## Elastic constant C13 and shear modulus of crystals that contain zinc

The table below lists elastic constant C13 and shear modulus for 14 crystals that contain zinc, calculated with MACE-MPA-0 in MACE 0.3.16.

```
crystal        structure  C13 (GPa)  shear modulus (GPa)
HfZnCdSnO6            R3      115.6                 74.3
Zn3CdO4            I-42m      105.6                 33.3
Sc2ZnSiO6          P-6m2       93.9                 33.3
MgZnO2              P3m1       90.5                 43.4
ZnGeO3               R-3       82.2                 46.9
Hf2ZnCdO6             R3       80.2                 35.1
LaZnPd2         P6_3/mmc       50.7                 28.9
Ca2ZnCl2O2        I4/mmm       40.9                 29.0
Zn2TeSe             R-3m       40.4                 27.9
Zn2Cd2HgS5           R3m       37.3                 18.8
Zn4HgSe2S3           R3m       36.8                 23.6
Zn4Hg4Te3SeS4       P3m1       29.6                 16.8
Mg2Zn2TeSe3          R3m       27.3                 18.3
ZnHgTeSe            P3m1       26.8                 14.8
```

There is a tendency for shear modulus and elastic constant C13 to go up together, with some exceptions. The tendency does not hold for ZnGeO3 and Zn3CdO4. Although ZnGeO3 has the higher shear modulus, 46.9 GPa compared with 33.3 GPa, its elastic constant C13 of 82.2 GPa is lower than the 105.6 GPa of Zn3CdO4. The mean elastic constant C13 is 87.0 GPa for the 7 crystals that contain oxygen and 35.6 GPa for the rest.